# Maximum gap near the Fermi level and maximum atomic spin moment for a set of point defects in crystals that contain vanadium

For this exercise we computed the maximum gap near the Fermi level and maximum atomic spin moment of 11 point defects in crystals that contain vanadium with r2SCAN, using the unnamed code, and collected the results in the following table.

| crystal | crystal structure | defect | max. gap near the Fermi level (eV) | max. spin moment of an atom (μB) |
|---|---|---|---|---|
| TaNb2VO10 | Amm2 | 12.5% Ti | 2.0 | 0.161 |
| LuVO4 | I4_1/amd | 12.5% P | 0.7 | 0.391 |
| ScV2AgO7 | C2 | Mo-doped, cell of 33 atoms | 1.6 | 0.398 |
| TaNbV2O10 | Pm | 5% N | 0.7 | 0.529 |
| BiVO4 | I4_1/a | far pair of Cl dopants, cell of 24 atoms | 1.4 | 0.699 |
| CaV2O5 | Pmmn | In-doped, cell of 32 atoms | 0.8 | 0.777 |
| MgVO3 | Cmcm | Bi-doped, cell of 40 atoms | 1.0 | 0.809 |
| V2O5 | Pmmn | Zr-doped, cell of 28 atoms | 1.4 | 0.823 |
| HfTi2VO8 | Pm | O vacancy (site 4 of 8), cell of 23 atoms | 1.4 | 1.315 |
| Ta2VO6 | P4_2/mnm | S-doped, cell of 36 atoms | 0.4 | 2.263 |
| Mg2VO3 | Immm | O vacancy (site 2 of 2), cell of 47 atoms | 2.1 | 2.287 |

The maximum gap near the Fermi level and the maximum atomic spin moment do not appear to be related in any clear way for these crystals. As for the maximum gap near the Fermi level, the two ends of the range are marked by the O vacancy in Mg2VO3 with 2.1 eV and by S-doped Ta2VO6 with 0.4 eV.